Calculation setup: PBEsol, code GPAW. The table gives maximum gap near the Fermi level and substitution energy for 7 germanium-doped crystals.

| crystal | crystal structure | defect | max. gap near the Fermi level (eV) | substitution energy (eV) |
|---|---|---|---|---|
| LaBiO3 | R3c | Ge-doped, cell of 30 atoms | 1.6 | 0.778 |
| Na3AsS4 | I-43m | Ge-doped, cell of 32 atoms | 1.4 | 0.056 |
| CaC2 | C2/m | Ge-doped, cell of 72 atoms | 0.9 | 2.120 |
| Al2In2SbP3 | Pm | Ge-doped, cell of 32 atoms | 0.7 | 1.526 |
| LaFeBi2O6 | R3 | Ge-doped, cell of 30 atoms | 0.7 | 0.085 |
| MgTiIn2N4 | P-6m2 | Ge-doped, cell of 32 atoms | 0.4 | -0.542 |
| Ga3AlAs4 | P-4m2 | Ge-doped, +1% biaxial strain in the (001) plane, cell of 32 atoms | 0.4 | 1.175 |

I see no consistent connection between substitution energy and maximum gap near the Fermi level in these data.

All defects are neutral. Energies refer to atoms exchanged with the pure elements.